Films with (001) faces: work function, surface energy and density of states near the Fermi level

This table covers 17 films with (001) faces. For each crystal it gives the work function, surface energy and density of states near the Fermi level. The values come from calculations with LDA, run in CP2K 2026.2.

| crystal | crystal structure | film | work function (eV) | surface energy (J/m²) | DOS within 0.2 eV of the Fermi level (states/eV per atom) |
|---|---|---|---|---|---|
| NiB(001) | Cmcm | 8.9 Å | 5.4 | 3.065 | 0.3 |
| CuSe2(001) | Pa-3 | 12.1 Å | 5.1 | 0.358 | 0.6 |
| VNi2(001) | Immm | 11.3 Å | 5.1 | 3.414 | 1.2 |
| MnP(001) | Pnma | 5.8 Å | 5.1 | 2.614 | 0.8 |
| GaAlP2(001) | Pmmn | 14.4 Å | 5.1 | 0.772 | 0.4 |
| FeB(001) | Pnma | 7.9 Å | 5.0 | 3.539 | 0.6 |
| NiSi(001) | P2_13 | 8.9 Å | 4.9 | 1.157 | 0.3 |
| TiCu2(001) | Cmcm | 8.7 Å | 4.8 | 1.986 | 0.7 |
| TiSi2(001) | Cmcm | 7.2 Å | 4.7 | 1.997 | 0.4 |
| VSi2(001) | Fddd | 6.2 Å | 4.6 | 2.456 | 1.0 |
| Ni3Sn2Sb2(001) | C2/m | 10.2 Å | 4.6 | 0.944 | 0.5 |
| Al4Ni3(001) | C2/m | 9.1 Å | 4.5 | 1.788 | 0.5 |
| TiSiGe(001) | C2/c | 4.4 Å | 4.0 | 1.903 | 0.7 |
| TiCu(001) | P4/nmm | 17.5 Å | 4.0 | 2.897 | 0.9 |
| Ti2N(001) | I4_1/amd | 8.7 Å | 3.8 | 2.362 | 0.5 |
| TiN(001) | rock salt | 10.5 Å | 3.2 | 1.753 | 0.4 |
| ZrN(001) | rock salt | 11.4 Å | 2.7 | 1.813 | 0.3 |

Among these crystals, the work function is largest for NiB(001) (5.4 eV). It is smallest for ZrN(001) (2.7 eV). Sorting these crystals by work function gives no clear pattern in the surface energy. Of the crystals in the table, 3 contain nitrogen. For these, the work function averages 3.2 eV. For the rest, it averages 4.8 eV.